Values of Young's modulus, Poisson's ratio, density and transverse speed of sound in crystals that contain scandium

Using the unnamed code and PBEsol, we obtained the Young's modulus, Poisson's ratio, density and transverse speed of sound of 17 crystals that contain scandium, listed in the table that follows.

```
crystal,structure,Young's modulus (GPa),Poisson's ratio,density (g/cm³),transverse speed of sound (km/s)
ScVSi4,F222,249.97,0.2026,4.1,5.039
Sc3AlO6,R3,238.75,0.2944,4.0,4.799
ScTaO4,Pnc2,196.56,0.3191,7.0,3.275
ScInO3,R-3,190.84,0.3200,5.7,3.564
ScFe2,cubic Laves,188.70,0.2988,6.5,3.343
LaScAl2O6,P-3m1,183.74,0.3261,4.7,3.834
YSc2InO6,R3,180.89,0.3205,5.2,3.634
ScGaIn2O6,P-6m2,178.83,0.3293,6.0,3.343
ScAlIn2N4,Cm,151.07,0.3325,5.4,3.242
ScIrSb,P-62m,148.22,0.3446,10.7,2.272
Sc4Al3Ru,Im-3m,148.01,0.2541,4.2,3.760
ScIn5N6,P3m1,139.10,0.3318,6.4,2.860
ScTaPb2O6,Amm2,138.30,0.3072,9.0,2.426
Y4ScAs5,I4/m,134.13,0.2350,5.6,3.114
ScCu,CsCl type,114.08,0.3075,5.5,2.828
YSc3Cu4,Im-3m,107.35,0.3052,5.7,2.687
LaSc2S4I,P4/mmm,40.03,0.3769,3.4,2.075
```

Crystals with a higher transverse speed of sound mostly show a higher Young's modulus too, although not every pair need follow this. One exception is given by Sc4Al3Ru and ScTaO4: the transverse speed of sound is higher for Sc4Al3Ru (3.760 km/s) than for ScTaO4 (3.275 km/s), while the Young's modulus is lower for Sc4Al3Ru (148.01 GPa) than for ScTaO4 (196.56 GPa). Of the crystals listed, 4 contain aluminium. Their transverse speed of sound averages 3.909 km/s, against 3.112 km/s for the remaining ones.